## Effective electron mass and minimum direct gap of sheets that contain indium

For 6 sheets that contain indium, the effective electron mass and minimum direct gap were calculated with LDA in GPAW 26.7.0, and the results are collected in the table. Structural relaxation was done beforehand with r2SCAN+D3(BJ), a different method from that of the calculations themselves.

```
crystal            form  electron mass (mₑ)  minimum direct gap (eV)
InBr3          2 layers                0.52                      2.7
GaInSe2    single layer                0.15                      1.5
GaIn3Se4   single layer                0.16                      1.5
InS            3 layers                0.20                      1.1
GaInS2         2 layers                0.20                      1.3
In4TeSeS2      2 layers                0.17                      1.0
```

Of the crystals in the table, InBr3 has the largest minimum direct gap at 2.7 eV, and In4TeSeS2 has the smallest, at 1.0 eV. There is no obvious connection here between the effective electron mass and the minimum direct gap. Of the crystals listed, 3 contain sulfur. Their mean minimum direct gap is 1.1 eV, while that of the others is 1.9 eV.